Calculations with PBEsol, run in VASP 6.6.1, gave the band gap, effective electron mass and effective hole mass of 8 crystals of space group Cmmm that contain oxygen, which are listed in the table. The geometries came from an earlier relaxation with PBE. The column for mean atomic mass was filled in from the formulas, not from the calculations.

| crystal | band gap (eV) | electron mass (mₑ) | mean atomic mass (u) | hole mass (mₑ) |
|---|---|---|---|---|
| Ti2Sn3O10 | 1.5 | 0.733 | 41 | 1.72 |
| VGaO4 | 0.4 | 0.682 | 31 | 1.87 |
| TiSiO4 | 1.0 | 0.806 | 23 | 1.91 |
| HfSi2SnO8 | 2.5 | 0.358 | 40 | 1.55 |
| ZrHf3O8 | 3.6 | 0.836 | 63 | 2.00 |
| ScNbO4 | 2.0 | 0.822 | 34 | 2.21 |
| BaSrHf2O6 | 3.5 | 0.480 | 68 | 1.21 |
| Si2GeSnO8 | 2.1 | 0.284 | 31 | 1.35 |

The mean atomic mass and the band gap mostly rose together: crystals with a higher mean atomic mass generally showed a larger band gap. Ti2Sn3O10 did not follow this tendency. Its mean atomic mass was higher than that of Si2GeSnO8 (41 u against 31 u), yet its band gap was smaller, at 1.5 eV against 2.1 eV.

Averaged over the 3 crystals that contain hafnium, the band gap was 3.2 eV. For the other crystals, the mean was 1.4 eV. ZrHf3O8 gave the largest band gap of all the crystals listed (3.6 eV), and VGaO4 gave the smallest band gap (0.4 eV).